The table below lists the transverse speed of sound, formation energy, estimated Vickers hardness and volume per atom of 10 crystals of space group P-43m, all calculated with PET-OMAD-S in UPET.

| crystal | transverse speed of sound (km/s) | formation energy (eV/atom) | estimated Vickers hardness (GPa) | volume per atom (Å³) |
|---|---|---|---|---|
| Si4GeC3 | 5.376 | 0.1652 | 15.83 | 12.647 |
| AlB3P4 | 5.612 | -0.2248 | 13.22 | 13.682 |
| B4Sb3As | 3.522 | 0.3013 | 11.25 | 16.709 |
| Ga4P3N | 3.499 | -0.3216 | 8.41 | 17.599 |
| Si5Ge3 | 3.642 | 0.0094 | 7.13 | 20.896 |
| In4PN3 | 2.488 | 0.0597 | 5.83 | 17.701 |
| In4P3N | 2.622 | -0.0708 | 5.40 | 22.599 |
| Ga3InAs4 | 2.459 | -0.2668 | 4.91 | 24.064 |
| Ga4Sb3P | 2.367 | -0.1555 | 4.53 | 26.166 |
| In4As3P | 2.232 | -0.1957 | 4.05 | 27.521 |

Among the crystals in the table, AlB3P4 has the highest transverse speed of sound, at 5.612 km/s, and In4As3P the lowest, at 2.232 km/s. A higher transverse speed of sound usually goes together with a higher estimated Vickers hardness in this table. Not every pair follows this rule. With 5.612 km/s against 5.376 km/s, AlB3P4 has a higher transverse speed of sound than Si4GeC3, but its estimated Vickers hardness is lower: 13.22 GPa compared with 15.83 GPa. Averaged over the 4 crystals that contain indium, the transverse speed of sound is 2.450 km/s. For the remaining crystals the mean is 4.003 km/s.